# Crystals of space group P-4m2 that contain oxygen, calculated band gap and lattice parameter a

The table lists band gap and lattice parameter a for 8 crystals of space group P-4m2 that contain oxygen, calculated with AM05 in VASP.

| crystal | band gap (eV) | a (Å) |
|---|---|---|
| LuTaO4 | 2.42 | 3.53 |
| LaTaO4 | 1.99 | 3.60 |
| NbGaO4 | 2.33 | 3.41 |
| HfV3O8 | 0.00 | 3.37 |
| LuNbO4 | 1.40 | 3.54 |
| Zr3HfO8 | 4.09 | 3.58 |
| NbAlO4 | 2.22 | 3.38 |
| NbInO4 | 2.02 | 3.50 |

The largest lattice parameter a belongs to LaTaO4, at 3.60 Å. The smallest lattice parameter a belongs to HfV3O8, at 3.37 Å. No clear link between lattice parameter a and band gap appears in these data. In the series NbAlO4 3.38 Å, NbGaO4 3.41 Å, NbInO4 3.50 Å, one element moves down its group and the lattice parameter a rises at each step.

AM05 usually gives band gaps below the measured ones.